Calculated elastic constant C13, elastic constant C33 and formation energy of crystals of space group P3m1

Calculations were carried out with MACE at the MACE-MPA-0+D3(BJ) level for 13 crystals of space group P3m1. The elastic constant C13, elastic constant C33 and formation energy obtained are listed below.

```
crystal,C13 (GPa),C33 (GPa),formation energy (eV/atom)
Zr2Se3S,7.6,45,-1.425
Hf5SeS9,10.6,48,-1.669
Zr2SeS3,11.5,50,-1.559
GeSeS,13.7,45,-0.257
SiGeN2,18.2,65,-0.550
CuAsPCl,18.6,46,-0.208
Mo4SeS7,19.0,79,-0.950
MgZnCd2Se4,32.2,86,-0.756
CuSbPCl,32.9,107,-0.222
MgZnCdSe3,33.8,89,-0.819
MgZnCdS3,43.6,110,-0.996
Zn3Hg3SeS5,44.5,120,-0.476
MgZnCdO3,80.1,207,-1.818
```

Where the elastic constant C33 is higher, the elastic constant C13 is mostly higher too. A departure from this tendency is seen for Hf5SeS9 and GeSeS. Although the elastic constant C33 of Hf5SeS9 (48 GPa) is higher than that of GeSeS (45 GPa), its elastic constant C13 is lower, at 10.6 GPa against 13.7 GPa. For Zr2SeS3 relative to CuAsPCl, too, the tendency is not observed. With 50 GPa against 46 GPa, the elastic constant C33 of Zr2SeS3 is higher, whereas its elastic constant C13 of 11.5 GPa is lower than the value of 18.6 GPa found for CuAsPCl. Along the series MgZnCdO3 207 GPa, MgZnCdS3 110 GPa, MgZnCdSe3 89 GPa, obtained by replacing one element with its heavier group homologues, a steady fall in the elastic constant C33 is observed.